Calculated lattice parameter a and density of 6 crystals of space group P4/nmm that contain antimony are given below. Method: rev-vdW-DF2. Program: CP2K 2026.2. The column of mean atomic mass follows directly from each formula.

```
crystal	mean atomic mass (u)	a (Å)	density (g/cm³)
SrCu2Sb2	92	4.637	6.521
NbGeSb	96	3.782	8.017
ZrGeSb	95	3.879	7.239
TaSiSb	110	3.692	9.809
TiGeSb	81	3.757	6.884
LiZnSb	65	4.342	5.037
```

Lattice parameter a ranges from 3.692 Å for TaSiSb to 4.637 Å for SrCu2Sb2. The table shows a tendency toward a smaller lattice parameter a in crystals with a higher density. One exception: SrCu2Sb2, with density 6.521 g/cm³, has a lattice parameter a of 4.637 Å, while LiZnSb, with density 5.037 g/cm³, has 4.342 Å. So SrCu2Sb2 has the higher density but its lattice parameter a is larger. Of the crystals listed, 3 contain germanium. Their mean lattice parameter a is 3.806 Å, against 4.224 Å for the others.